### Density and transverse speed of sound in crystals of space group P4/mmm

The table lists the calculated density and transverse speed of sound of 11 crystals of space group P4/mmm, obtained with PET-OMAD-S in UPET.

| crystal | density (g/cm³) | transverse speed of sound (km/s) |
|---|---|---|
| Al3Ag | 4.9 | 2.68 |
| CuAg | 10.2 | 2.03 |
| PtRh | 17.4 | 2.70 |
| W2SiC | 13.1 | 2.12 |
| CaGe2Sn | 5.8 | 2.00 |
| Na4SeS | 2.3 | 2.57 |
| LiNiH2 | 4.6 | 4.48 |
| Cs2AgBiI6 | 5.1 | 1.30 |
| ZrNbCN | 7.6 | 4.44 |
| InAu2Bi3 | 12.7 | 0.80 |
| CaPbTe2 | 6.4 | 1.84 |

No consistent connection between transverse speed of sound and density appears in the table. The density ranges from 2.3 g/cm³ for Na4SeS to 17.4 g/cm³ for PtRh.